For 20 crystals of space group Cmmm, shear modulus and minimum optical phonon frequency were calculated with PET-OMat-S using UPET. The results are given below.

| crystal | shear modulus (GPa) | min. optical phonon at Γ (cm⁻¹) |
|---|---|---|
| Ge3SnSe4 | 31 | -110 |
| Mn3Co2PtGe6 | 74 | -135 |
| Cu3Rh | 56 | 83 |
| V3Mn | 55 | 128 |
| Ni9PdPt2 | 86 | 81 |
| Ca2NiH4 | 27 | -276 |
| Y3HfN4 | 134 | 104 |
| Ni3PdSi8 | 23 | 56 |
| CuPd3 | 47 | 77 |
| ZrHfTi2N4 | 138 | 46 |
| ZrMo3N4 | 68 | -275 |
| SiTeO4 | 88 | -100 |
| Cr5Fe | 105 | 166 |
| LaAl2Co | 24 | 55 |
| Fe3Co2Pt | 49 | 98 |
| Hf2TiTaN4 | 124 | -67 |
| Al3CuRu2 | 98 | 133 |
| Ti8CN7 | 164 | 148 |
| Y2AlGaCo8 | 58 | 75 |
| TiMo | 29 | 176 |

Minimum optical phonon frequency and shear modulus do not follow each other in any evident way here. The highest minimum optical phonon frequency in the table belongs to TiMo (176 cm⁻¹), the lowest to Ca2NiH4 (-276 cm⁻¹). In the table below, imaginary phonon frequencies are listed as negative values. A structure with such modes is not dynamically stable as given. Calculations of this kind do not show whether all of these crystals can be made. Some of them exist only on paper.